My calculations with AM05 in VASP gave the maximum atomic spin moment and maximum gap near the Fermi level of the 6 point defects in crystals that contain zirconium shown in the table. All structures were taken from an earlier relaxation with PBE.

```json
[
  {"crystal": "Zr3HfO8", "crystal structure": "P-42m", "defect": "Nb-doped, cell of 24 atoms", "max. spin moment of an atom (μB)": 0.727, "max. gap near the Fermi level (eV)": 3.2},
  {"crystal": "Zr2HfTiSi4O16", "crystal structure": "C2", "defect": "Si vacancy (site 1 of 3), cell of 23 atoms", "max. spin moment of an atom (μB)": 0.577, "max. gap near the Fermi level (eV)": 2.3},
  {"crystal": "Zr3GeO8", "crystal structure": "I-42m", "defect": "Zr vacancy (8-fold site), cell of 23 atoms", "max. spin moment of an atom (μB)": 0.481, "max. gap near the Fermi level (eV)": 3.9},
  {"crystal": "ZrO2", "crystal structure": "Ccce", "defect": "12.5% N, −3.6% biaxial strain in the (110) plane", "max. spin moment of an atom (μB)": 0.433, "max. gap near the Fermi level (eV)": 2.4},
  {"crystal": "ZrCd2O4", "crystal structure": "spinel", "defect": "N-doped, cell of 28 atoms", "max. spin moment of an atom (μB)": 0.416, "max. gap near the Fermi level (eV)": 1.4},
  {"crystal": "ZrSi5N8", "crystal structure": "I-4", "defect": "N interstitial, cell of 29 atoms", "max. spin moment of an atom (μB)": 0.268, "max. gap near the Fermi level (eV)": 1.7}
]
```

There is a rough trend in the table. The crystals with a larger maximum gap near the Fermi level usually also have a larger maximum atomic spin moment. For the Zr vacancy in Zr3GeO8 and Nb-doped Zr3HfO8, the relation is reversed. The maximum gap near the Fermi level of the Zr vacancy in Zr3GeO8 is larger (3.9 eV against 3.2 eV), but its maximum atomic spin moment is smaller (0.481 μB against 0.727 μB). The maximum atomic spin moment ranges from 0.268 μB for the N interstitial in ZrSi5N8 to 0.727 μB for Nb-doped Zr3HfO8.